### Results for point defects in crystals that contain aluminium: change in volume per atom, maximum atomic spin moment and substitution energy

This entry records change in volume per atom, maximum atomic spin moment and substitution energy of 12 point defects in crystals that contain aluminium. The values were calculated with PBE, using the unnamed code.

```
crystal     crystal structure                      defect  change in volume (%)  max. spin moment of an atom (μB)  substitution energy (eV)
Mn2AlB2                  Cmmm  Ni-doped, cell of 25 atoms                  0.34                             0.458                      0.66
Al2S3                      Cc  Cl-doped, cell of 30 atoms                  1.71                             0.219                      1.19
Li3Al2Pd3                Pmm2  Fe-doped, cell of 32 atoms                 -0.40                             2.828                      1.38
TiAl2CoPt2               Amm2   W-doped, cell of 36 atoms                  0.13                             0.464                      2.23
MnAlO3                    P-1   N-doped, cell of 30 atoms                 -1.04                             3.092                      3.71
AlGa3O6                    Cm  Pb-doped, cell of 30 atoms                  5.09                             0.174                      4.14
Al5GaN6                    Cm   C-doped, cell of 36 atoms                  0.94                             0.317                      4.35
Al2P3H3O9              P6_3/m  Cl-doped, cell of 34 atoms                  5.82                             0.134                      4.52
TiAlO3                    R-3  Sn-doped, cell of 40 atoms                  1.61                             0.782                      4.87
AlGaO3                    R3c  Pb-doped, cell of 40 atoms                  5.26                             0.124                      7.91
Al2O3                    R-3c   P-doped, cell of 40 atoms                  5.01                             0.295                      9.81
AlGaB4N6                   Cm  Pb-doped, cell of 72 atoms                  3.18                             0.199                      9.94
```

Of the crystals listed, N-doped MnAlO3 had the largest maximum atomic spin moment, 3.092 μB, and Pb-doped AlGaO3 the smallest maximum atomic spin moment, 0.124 μB. On the whole, a larger change in volume per atom went with a smaller maximum atomic spin moment in this table. Sn-doped TiAlO3 and Ni-doped Mn2AlB2 did not fit the tendency. Sn-doped TiAlO3 had the larger change in volume per atom, 1.61 % against 0.34 %, and still the larger maximum atomic spin moment, 0.782 μB against 0.458 μB.

The energies listed are for neutral defects, where atoms were exchanged with the pure elements.